The table lists ionisation energy, band gap and electron affinity for 9 films with (100) faces. All values were calculated with LDA in SIESTA. The structures were relaxed beforehand with PBEsol.

```
crystal	crystal structure	film	ionisation energy (eV)	band gap (eV)	electron affinity (eV)
GeO2(100)	rutile	13.3 Å	8.428	1.72	6.70
TeSe5(100)	C2	15.8 Å	5.642	0.32	5.32
ZnGeN2(100)	Pna2_1	10.9 Å	5.638	1.15	4.49
LiMnPO4(100)	I-4	12.1 Å	5.718	1.31	4.41
AlGaInAs3(100)	Imm2	10.3 Å	5.055	0.67	4.38
GeSn2C(100)	Pmn2_1	3.9 Å	4.746	0.77	3.98
Si5Sn(100)	I-4m2	5.9 Å, H-capped	4.634	0.99	3.64
HfO2(100)	Pca2_1	7.8 Å	7.412	3.94	3.48
AlNO4(100)	P2_1	3.9 Å	8.163	5.02	3.14
```

Sort the rows by band gap, and the ionisation energy mostly rises along with it. Si5Sn(100) and TeSe5(100) go against this. Si5Sn(100) has the larger band gap (0.99 eV against 0.32 eV) but the lower ionisation energy (4.634 eV against 5.642 eV).